Maximum zone-centre phonon frequency without LO shift, Poisson's ratio, longitudinal speed of sound and transverse speed of sound across crystals of space group C2/m

The table below lists maximum zone-centre phonon frequency without LO shift, Poisson's ratio, longitudinal speed of sound and transverse speed of sound for 9 crystals of space group C2/m. All values are calculated, using MACE-MPA-0 in MACE.

| crystal | max. phonon at Γ, no LO shift (cm⁻¹) | Poisson's ratio | longitudinal speed of sound (km/s) | transverse speed of sound (km/s) |
|---|---|---|---|---|
| Mg4SiGeO8 | 678.92 | 0.27 | 8.193 | 4.587 |
| TaNb4C5 | 648.67 | 0.27 | 8.127 | 4.557 |
| TlCu7O4 | 643.95 | 0.45 | 3.537 | 1.091 |
| Li4MgCdO4 | 568.35 | 0.27 | 6.254 | 3.495 |
| MgHf4Al6Au | 440.56 | 0.25 | 5.358 | 3.111 |
| Al4Cu | 286.88 | 0.39 | 5.472 | 2.288 |
| Co2Cu | 250.60 | 0.31 | 5.356 | 2.810 |
| TaMo7 | 243.76 | 0.34 | 6.443 | 3.169 |
| TaW6 | 203.52 | 0.33 | 5.380 | 2.734 |

The highest transverse speed of sound in the table belongs to Mg4SiGeO8 (4.587 km/s). The lowest belongs to TlCu7O4 (1.091 km/s). If you sort by longitudinal speed of sound, the transverse speed of sound mostly rises along with it. A higher longitudinal speed of sound tends to mean a higher transverse speed of sound.

Compare Al4Cu with MgHf4Al6Au. Al4Cu has a higher longitudinal speed of sound (5.472 km/s against 5.358 km/s). Its transverse speed of sound, though, is lower: 2.288 km/s against 3.111 km/s. The mean transverse speed of sound is 2.063 km/s for the 3 crystals that contain copper. For all others it is 3.609 km/s. Keep in mind that some of these crystals exist only on paper. The calculations do not tell us whether all of them can be made.